### Formation energy and Fermi velocity for a set of crystals that contain antimony

We report calculated formation energy and Fermi velocity for 8 crystals that contain antimony. Calculations used PBE in Quantum ESPRESSO 7.5. The mean atomic masses listed are formula-based values, not calculation results.

| crystal | mean atomic mass (u) | formation energy (eV/atom) | mean Fermi velocity (×10⁵ m/s) |
|---|---|---|---|
| PdPtBiSb (P3m1) | 158 | -0.340 | 7.011 |
| Ni3Sb (Fm-3m) | 74 | -0.074 | 5.041 |
| GaInSbN (R3m) | 80 | 0.143 | 4.370 |
| InNi2Sb (P-6m2) | 88 | -0.179 | 6.050 |
| B2SbN (R3m) | 39 | 0.777 | 4.164 |
| PtSb (NiAs type) | 158 | -0.390 | 7.469 |
| InSb (I-4m2) | 118 | 0.001 | 11.511 |
| Ni2BiSb (P-6m2) | 112 | -0.132 | 5.840 |

InSb has the highest Fermi velocity in the table (11.511 ×10⁵ m/s), and B2SbN has the lowest Fermi velocity (4.164 ×10⁵ m/s). The data show a general trend of mean atomic mass rising with Fermi velocity. Compared with PdPtBiSb, InSb has a higher Fermi velocity (11.511 ×10⁵ m/s against 7.011 ×10⁵ m/s), while its mean atomic mass is lower (118 u against 158 u).